## A table of lattice parameters a for crystals with the wurtzite structure

The table lists the calculated lattice parameters a of 6 crystals with the wurtzite structure, obtained at the Tersoff level with LAMMPS 22 Jul 2025. The average atomic mass came from the formula alone, not from the calculations.

```
crystal   a (Å)  mean atomic mass (u)
GaAs     3.9971                    72
SiGe     3.9185                    50
GaN      3.1809                    42
ZnO      3.2189                    41
SiC      3.0825                    20
BeO      2.7578                    13
```

- Where the lattice parameter a was larger, the mean atomic mass was usually higher too.
- One exception was ZnO compared with GaN. Its lattice parameter a was larger, at 3.2189 Å versus 3.1809 Å, but its mean atomic mass, at 41 u, was lower than the 42 u of GaN.
- The lattice parameter a ranged from 2.7578 Å for BeO to 3.9971 Å for GaAs.